Calculated lattice parameter b and lattice parameter a for crystals of space group I2_12_12_1 that contain selenium

The table below lists the lattice parameter b and lattice parameter a of 11 crystals of space group I2_12_12_1 that contain selenium, calculated with MACE-MPA-0 in MACE.

```
crystal   b (Å)   a (Å)
ZrSeS     6.157  6.0464
AlAgSeS   6.059  5.8446
ZnCdSeS   5.816  5.7926
LiInTeSe  6.326  6.2006
ZnCdTeSe  6.170  6.1764
Na2MgSeS  6.426  6.4123
SiSeS     5.872  5.7118
InAgSeS   6.152  6.0138
InAgTeSe  6.420  6.3841
SnSeS     6.059  5.8836
InCuSeS   5.744  5.7034
```

The lattice parameter a ranges from 5.7034 Å for InCuSeS to 6.4123 Å for Na2MgSeS. Crystals with a larger lattice parameter a tend to have a larger lattice parameter b as well, although the trend is not perfect. Compare ZnCdSeS with SiSeS: ZnCdSeS has the larger lattice parameter a (5.7926 Å against 5.7118 Å) but the smaller lattice parameter b (5.816 Å against 5.872 Å). For the 8 crystals that contain sulfur, the mean lattice parameter a comes to 5.9261 Å. For all other crystals it is 6.2537 Å.